Calculated density of states near the Fermi level, Fermi velocity and lattice parameter a for 6 crystals with the antifluorite structure. Method PW91, program GPAW 26.7.0. Mean atomic mass is not a calculated result. It follows from the formula.

```
crystal  mean atomic mass (u)  DOS within 0.2 eV of the Fermi level (states/eV per atom)  mean Fermi velocity (×10⁵ m/s)   a (Å)
Al2Cu                      39                                                        0.3                            11.3  5.7894
Al2Au                      84                                                        0.3                            10.9  6.0649
Hg2Pt                     199                                                        0.3                            10.6  6.5189
Al2Pd                      53                                                        0.4                            10.5  5.9454
Al2Pt                      83                                                        0.4                             9.9  5.9494
Mg2Bi                      86                                                        0.7                             6.9  7.1265
```

Crystals with a larger lattice parameter a mostly have a higher mean atomic mass as well. Counterexample: lattice parameter a of Mg2Bi is larger than that of Hg2Pt (7.1265 Å, 6.5189 Å), yet the mean atomic mass of Mg2Bi is lower (86 u, 199 u). Of all entries, Mg2Bi has the largest lattice parameter a and Al2Cu the smallest (7.1265 Å and 5.7894 Å).